For 10 point defects in crystals that contain germanium, density of states near the Fermi level, maximum shift of a host atom and defect formation energy were computed at the PBEsol level using the unnamed code and are summarized in the table.

```
crystal     crystal structure                                             defect  DOS within 0.4 eV of the Fermi level (states/eV per atom)  max. shift of a host atom (Å)  defect formation energy (eV)
ThRu2Ge2               I4/mmm                Ru-on-Th antisite, cell of 25 atoms                                                        0.5                          0.138                           5.1
WSiGe2O8                 Cmm2          O vacancy (site 3 of 4), cell of 23 atoms                                                        0.2                          0.599                           4.7
FeGe                    P2_13                Ge-on-Fe antisite, cell of 32 atoms                                                        0.8                          0.210                           2.6
Pt4Si3Ge                   Pm         Pt vacancy (site 1 of 4), cell of 31 atoms                                                        0.3                          0.212                           1.8
Si9GeC4                    Cm         Si vacancy (site 5 of 9), cell of 41 atoms                                                        0.1                          0.485                           1.3
CoNi2RuGe4                 Pm         Co vacancy (site 1 of 2), cell of 31 atoms                                                        0.4                          0.223                           0.9
Ti3NbSi3Ge                 Pm  Ge-on-Si antisite (site 3 of 3), cell of 32 atoms                                                        0.6                          0.072                           0.3
Si2GeC                  P-4m2                 Si-on-C antisite, cell of 32 atoms                                                        0.2                          0.344                          -0.5
Si4Ge3C                 P-43m                 Ge-on-C antisite, cell of 64 atoms                                                        0.1                          0.393                          -1.6
SiGeSn2                  P3m1                   O interstitial, cell of 33 atoms                                                        0.1                          0.784                          -2.3
```

Crystals with a larger maximum shift of a host atom tend to have a lower density of states near the Fermi level. Compared with the Ge-on-C antisite in Si4Ge3C, the O vacancy in WSiGe2O8 has a larger maximum shift of a host atom (0.599 Å against 0.393 Å), while its density of states near the Fermi level is higher (0.2 states/eV per atom against 0.1 states/eV per atom). For the Ge-on-Fe antisite in FeGe and the Pt vacancy in Pt4Si3Ge, maximum shift of a host atom agrees closely (0.210 Å against 0.212 Å), but density of states near the Fermi level does not (0.8 states/eV per atom against 0.3 states/eV per atom). The 7 crystals that contain silicon have a mean density of states near the Fermi level of 0.2 states/eV per atom, against 0.6 states/eV per atom for the remainder.

Only neutral defects are considered. Atoms added or removed are taken from or returned to the pure elements.